## Values of minimum optical phonon frequency, electronic permittivity and static permittivity in a set of crystals of space group P-62m

Below are r2SCAN values of minimum optical phonon frequency, electronic permittivity and static permittivity for 7 crystals of space group P-62m, all calculated with the unnamed plane-wave code.

| crystal | min. optical phonon at Γ (cm⁻¹) | electronic relative permittivity | static relative permittivity |
|---|---|---|---|
| ThK2F6 | 68 | 2.259 | 8 |
| ThRb2F6 | 53 | 2.289 | 8 |
| SrF2 | 64 | 2.323 | 10 |
| CaF2 | 83 | 2.351 | 12 |
| ThCs2F6 | 42 | 2.413 | 8 |
| BaF2 | 47 | 2.469 | 11 |
| K4GeCS6 | 21 | 3.254 | 6 |

Of all entries, CaF2 has the highest minimum optical phonon frequency, at 83 cm⁻¹, and K4GeCS6 the lowest minimum optical phonon frequency, at 21 cm⁻¹. Across the table, a higher minimum optical phonon frequency generally occurs with a lower electronic permittivity. Compared with ThRb2F6, CaF2 has a higher minimum optical phonon frequency (83 cm⁻¹ versus 53 cm⁻¹) and yet a higher electronic permittivity (2.351 versus 2.289).